**Maximum atomic spin moment and gap between filled and empty levels across carbon-doped crystals that contain nitrogen**

Using VASP at the PBEsol level, we have calculated the maximum atomic spin moment and gap between filled and empty levels of 7 carbon-doped crystals that contain nitrogen, and the table below sets them side by side. The geometries entering these calculations come from a prior relaxation with PBE.

```
crystal     crystal structure                     defect  max. spin moment of an atom (μB)  gap between filled and empty levels (eV)
Sn3N4                  P6_3/m  C-doped, cell of 28 atoms                             0.367                                      0.02
Al3NO3                   R-3m  C-doped, cell of 28 atoms                             0.360                                      0.00
Si5GeN8                   I-4  C-doped, cell of 28 atoms                             0.348                                      0.76
Si3N4                   I-43d  C-doped, cell of 28 atoms                             0.338                                      0.75
AlN                  wurtzite  C-doped, cell of 36 atoms                             0.274                                      0.14
Zr3Hf3N4O6                 Cm  C-doped, cell of 32 atoms                             0.269                                      0.10
YScAlN3                  P3m1  C-doped, cell of 24 atoms                             0.255                                      0.00
```

If we separate out the 3 crystals that contain aluminium, their mean gap between filled and empty levels comes to 0.05 eV, compared with 0.41 eV for the others. For these crystals, knowing the maximum atomic spin moment tells us little about the gap between filled and empty levels, since the two are not clearly related here.